Computed density, transverse speed of sound and volume per atom for a set of crystals of space group Amm2

For 13 crystals of space group Amm2, the density, transverse speed of sound and volume per atom were computed with PET-OMat-S using UPET, and the results are collected in the following table.

| crystal | density (g/cm³) | transverse speed of sound (km/s) | volume per atom (Å³) |
|---|---|---|---|
| Cd3CoSeS3 | 4.772 | 2.1 | 24.848 |
| MnCdCu4Sn2S8 | 4.496 | 2.3 | 21.133 |
| Ta6ZnBeGa2 | 13.372 | 2.6 | 16.137 |
| TiNbAl3PtRu4 | 9.360 | 3.2 | 14.567 |
| RhRu11 | 12.193 | 3.8 | 13.785 |
| Al3NiCuRu | 6.505 | 2.6 | 12.944 |
| Al5CoNi2PtRu | 7.861 | 3.0 | 12.830 |
| TiAl2CoNi2 | 6.092 | 3.5 | 12.636 |
| Ta2NbCN2 | 11.633 | 3.8 | 11.773 |
| Co3Ni3W2 | 12.789 | 3.0 | 11.695 |
| Co9Pd | 9.341 | 3.0 | 11.321 |
| Mn3FeCo4B4 | 7.846 | 4.0 | 8.811 |
| CrCoB2 | 6.741 | 4.8 | 8.162 |

In general, the volume per atom is smaller where the transverse speed of sound is higher. Compare RhRu11 and Co3Ni3W2: the transverse speed of sound is higher for RhRu11 (3.8 km/s against 3.0 km/s), whereas the volume per atom of RhRu11 is larger (13.785 Å³ against 11.695 Å³). This does not follow the tendency. Of the crystals listed, CrCoB2 has the highest transverse speed of sound, 4.8 km/s, and Cd3CoSeS3 has the lowest transverse speed of sound, 2.1 km/s.